The values in the table were obtained from GFN1-xTB calculations in tblite and cover the distance to the site's neighbours and change in volume per atom of 16 point defects in crystals that contain titanium.

| crystal | crystal structure | defect | mean distance to neighbours (Å) | change in volume (%) |
|---|---|---|---|---|
| Ti8N5 | P-4m2 | O-doped, cell of 26 atoms | 2.117 | 0.3 |
| Ti | Cmmm | 4.17% Hf, +3% biaxial strain in the (10-10) plane | 3.087 | 0.9 |
| Ti3CN2 | P-3m1 | 25% P | 2.528 | 9.8 |
| Ti4C3N | R-3m | P-doped, cell of 32 atoms | 2.324 | 4.0 |
| Ti4C3 | R-3m | Si-doped, cell of 28 atoms | 2.597 | 3.9 |
| HfTi4N5 | R-3m | 20% C | 2.113 | 1.8 |
| TiC | rock salt | B-doped, cell of 54 atoms | 2.180 | 0.4 |
| Ti2O | CdI2 type | 25% N | 2.127 | −1.1 |
| Ti2SeS | Imm2 | 25% Te | 2.899 | 5.7 |
| TiN | rock salt | Mn-doped, cell of 32 atoms | 2.063 | −3.8 |
| TiO | P-62m | 5.56% Pb | 2.437 | 2.6 |
| Ti5C2N3 | C2/m | O-doped, cell of 30 atoms | 2.169 | 0.1 |
| ZrTi4N5 | I4/m | P-doped, cell of 30 atoms | 2.353 | 4.8 |
| Ti2C | Fd-3m | 6.25% S | 2.341 | 1.7 |
| Ti6C5N | C2/m | As-doped, cell of 36 atoms | 2.375 | 2.6 |
| Ti2N | I4_1/amd | H-doped, cell of 30 atoms | 2.088 | −0.3 |

The change in volume per atom and the distance to the site's neighbours mostly rose together: crystals with a larger change in volume per atom generally showed a larger distance to the site's neighbours. Against this tendency, P-doped Ti4C3N had a larger change in volume per atom than Ti with 4.17% Hf (4.0 % against 0.9 %) but a distance to the site's neighbours that was smaller (2.324 Å against 3.087 Å). Another exception was found for HfTi4N5 with 20% C and B-doped TiC. Although the change in volume per atom of HfTi4N5 with 20% C was larger (1.8 %, compared with 0.4 % for B-doped TiC), its distance to the site's neighbours of 2.113 Å was smaller than the 2.180 Å of B-doped TiC. We compared the 9 crystals that contain nitrogen with the rest: their mean distance to the site's neighbours was 2.237 Å, compared with 2.524 Å for the others. Of the crystals in the table, Ti with 4.17% Hf had the largest distance to the site's neighbours, at 3.087 Å, and Mn-doped TiN the smallest distance to the site's neighbours, at 2.063 Å.